For 8 crystals of space group R3m, we calculate the minimum direct gaps with SCAN, running the calculations in VASP, and collect the results in the table below. A prior relaxation with LDA fixes the crystal structures used here. Unlike the other columns, the mean atomic mass needs no calculation beyond the formula itself.

| crystal | minimum direct gap (eV) | mean atomic mass (u) |
|---|---|---|
| SiC | 3.590 | 20.0 |
| Mg4Se3S | 3.453 | 45.8 |
| Sc2AlGa2N5 | 1.773 | 32.6 |
| Al3BP4 | 1.541 | 27.0 |
| Hf2AgIrSn2 | 1.408 | 149.1 |
| GaBSbAs | 1.053 | 69.3 |
| Zn5TeSe4 | 0.997 | 77.0 |
| Al3BAs4 | 0.690 | 48.9 |

Crystals with a larger minimum direct gap mostly have a lower mean atomic mass. The trend does not hold for Hf2AgIrSn2 and Al3BAs4. The minimum direct gap of Hf2AgIrSn2 (1.408 eV) exceeds that of Al3BAs4 (0.690 eV), while the mean atomic mass of Hf2AgIrSn2 (149.1 u) is higher than the 48.9 u of Al3BAs4. A further counterexample comes from Mg4Se3S and Al3BP4. Mg4Se3S carries the larger minimum direct gap (3.453 eV against 1.541 eV), and still its mean atomic mass comes out higher, at 45.8 u compared with 27.0 u for Al3BP4. On average, the minimum direct gap comes to 1.095 eV for the 3 crystals that contain boron and to 2.244 eV for the rest. The largest minimum direct gap belongs to SiC (3.590 eV) and the smallest to Al3BAs4 (0.690 eV).